## Calculated minimum optical phonon frequency, Debye temperature and lattice parameter c of crystals of space group P-42m that contain tellurium

The following table gives calculated values for the minimum optical phonon frequency, Debye temperature and lattice parameter c of 6 crystals of space group P-42m that contain tellurium. The calculations were carried out in LAMMPS with Stillinger-Weber.

| crystal | min. optical phonon at Γ (cm⁻¹) | elastic Debye temperature (K) | c (Å) |
|---|---|---|---|
| Hg4Te2SeS | 53.6 | 154.1 | 6.2442 |
| Hg4TeSe2S | 58.6 | 164.6 | 6.1063 |
| ZnCdHg2Te4 | 56.3 | 164.8 | 6.3951 |
| Cd4Te2SeS | 78.5 | 226.4 | 6.2682 |
| Zn4Te2SeS | 93.3 | 286.2 | 5.8884 |
| Zn4TeSe2S | 105.0 | 296.1 | 5.7374 |

Among these crystals, the minimum optical phonon frequency is highest for Zn4TeSe2S and lowest for Hg4Te2SeS, with values of 105.0 cm⁻¹ and 53.6 cm⁻¹ respectively. Broadly speaking, the Debye temperature increases with the minimum optical phonon frequency in this set, so that a higher minimum optical phonon frequency generally means a higher Debye temperature. Not every crystal fits this picture. For Hg4TeSe2S the minimum optical phonon frequency is 58.6 cm⁻¹, which is higher than the 56.3 cm⁻¹ of ZnCdHg2Te4, but for ZnCdHg2Te4 the Debye temperature is 164.8 K, and that of Hg4TeSe2S, 164.6 K, is lower. Of the crystals in the table, 3 contain mercury. Their mean minimum optical phonon frequency is 56.2 cm⁻¹, whereas the remaining crystals have a mean of 92.3 cm⁻¹. The series Zn4Te2SeS 93.3 cm⁻¹, Cd4Te2SeS 78.5 cm⁻¹, Hg4Te2SeS 53.6 cm⁻¹ is instructive. Only one element changes, moving down a group of the periodic table, and the minimum optical phonon frequency falls at every step.